Ionisation energy and electron affinity for single layers that contain chlorine

Here we collect 19 single layers that contain chlorine. For each one the table gives the ionisation energy and electron affinity, calculated with PBE using VASP.

\begin{tabular}{lrr}
\hline
crystal & ionisation energy (eV) & electron affinity (eV) \\
\hline
CuCl2 & 6.601 & 6.38 \\
CoCl2 & 6.339 & 5.97 \\
MnCl3 & 6.370 & 5.92 \\
TlTeCl & 6.563 & 5.44 \\
Zn3Si2GeCl18 & 7.597 & 5.18 \\
CrClO & 5.767 & 5.05 \\
ZnHgCl4 & 7.445 & 4.98 \\
MnZnCl4 & 6.374 & 4.48 \\
BiCl3 & 7.808 & 4.44 \\
SnCl2 & 6.780 & 4.39 \\
GaTeCl & 6.647 & 4.35 \\
PbBrCl & 7.142 & 4.24 \\
CdCl2 & 8.041 & 4.15 \\
CaCdCl4 & 8.065 & 4.03 \\
ZnCd2Cl6 & 7.935 & 3.94 \\
MgZnCd2Cl8 & 7.961 & 3.87 \\
MgCdCl4 & 7.996 & 3.80 \\
Ca2ZnCl6 & 7.867 & 3.61 \\
Mg2Br3Cl & 7.387 & 2.55 \\
\hline
\end{tabular}

The largest electron affinity in the table belongs to CuCl2 (6.38 eV). The smallest electron affinity belongs to Mg2Br3Cl (2.55 eV). Crystals with a larger electron affinity tend to have a lower ionisation energy, though not in every case.

The tendency does not hold for CdCl2 and Mg2Br3Cl. The electron affinity of CdCl2 is 4.15 eV and that of Mg2Br3Cl is 2.55 eV, but the ionisation energy of CdCl2 (8.041 eV) is higher than that of Mg2Br3Cl (7.387 eV). Compare CrClO and ZnHgCl4. Their electron affinity is close (5.05 eV versus 4.98 eV), while their ionisation energy is not (5.767 eV versus 7.445 eV). The 3 crystals that contain magnesium have a mean electron affinity of 3.41 eV. For the others the mean is 4.78 eV.